For 6 point defects in crystals that contain sodium, the gap between filled and empty levels, maximum atomic spin moment, change in volume per atom and distance to the site's neighbours were calculated with PBEsol using Quantum ESPRESSO, and the results are gathered in the following table.

```
crystal    crystal structure                      defect  gap between filled and empty levels (eV)  max. spin moment of an atom (μB)  change in volume (%)  mean distance to neighbours (Å)
NaO                    P-62m   P-doped, cell of 36 atoms                                     0.000                             0.156                   5.9                             1.66
NaCrO2                  R-3m   F-doped, cell of 28 atoms                                     0.245                             2.593                   1.9                             2.24
NaLiTa2O6                 R3  Hf-doped, cell of 40 atoms                                     0.000                             0.109                   1.2                             2.06
KNaMg2F6              P4/mmm                     8.33% O                                     0.000                             0.748                   1.0                             2.00
Na3CaYSe4              P-43m  Pb-doped, cell of 36 atoms                                     0.174                             0.123                   1.0                             2.87
NaCoF4                  Cmmm                     12.5% O                                     0.316                             2.725                  -1.3                             1.61
```

On the whole, crystals with a larger maximum atomic spin moment also tend to have a larger gap between filled and empty levels, although the tendency is not without exceptions. The comparison between KNaMg2F6 with 8.33% O and Pb-doped Na3CaYSe4 does not fit this picture. The maximum atomic spin moment of KNaMg2F6 with 8.33% O is 0.748 μB, larger than the 0.123 μB of Pb-doped Na3CaYSe4, but the gap between filled and empty levels of KNaMg2F6 with 8.33% O is smaller, at 0.000 eV compared with 0.174 eV.